Using SCAN in VASP 6.6.1, we obtained the band gaps of 7 crystals of space group Imma. The table shows them. The crystal structures were relaxed with r2SCAN beforehand. The column for mean atomic mass is derived from the formula rather than calculated.

```
crystal,mean atomic mass (u),band gap (eV)
HfSnTe4,135,0.000
WMoO6,47,0.455
HfSnTe2S2,103,0.000
Al2CdS2O2,37,1.640
TiSnS4,49,0.293
HfSnSe4,102,0.000
HfSnS4,71,0.711
```

A trend links the two properties. When the mean atomic mass is higher, the band gap is usually smaller. HfSnS4 and WMoO6 go against this trend. The mean atomic mass of HfSnS4 is higher (71 u against 47 u). Yet its band gap is larger: 0.711 eV against 0.455 eV. The mean band gap is 0.178 eV among the 4 crystals that contain hafnium and 0.796 eV among the remaining ones.